We begin with a table of 8 films that contain tellurium. It shows the work function, surface energy and band gap of each crystal, calculated in VASP 6.6.1 with PBE.

```
crystal          crystal structure    film  work function (eV)  surface energy (J/m²)  band gap (eV)
Ti3Te4(001)                   C2/m  18.6 Å               4.558                  0.910          0.000
NbTe4(110)                  P4/mcc  18.7 Å               4.009                  0.165          0.000
Sb4Te3Se3(110)                C2/m  10.5 Å               5.062                  0.241          0.000
CrTe(10-10)              NiAs type   7.2 Å               4.467                  0.382          0.000
TaTeS(001)                   F-43m  16.0 Å               4.651                  0.245          0.000
MnTe(11-20)              NiAs type   4.2 Å               4.806                  0.196          0.000
NiPtTe2(10-10)               P-3m1   7.2 Å               4.536                  0.333          0.000
Sn3TeSe2(11-20)              P-3m1   6.5 Å               4.217                  0.417          0.000
```

If we compare surface energy and work function, no consistent pattern emerges in this set. Of the crystals in the table, Ti3Te4(001) has the highest surface energy, 0.910 J/m², and NbTe4(110) has the lowest, 0.165 J/m².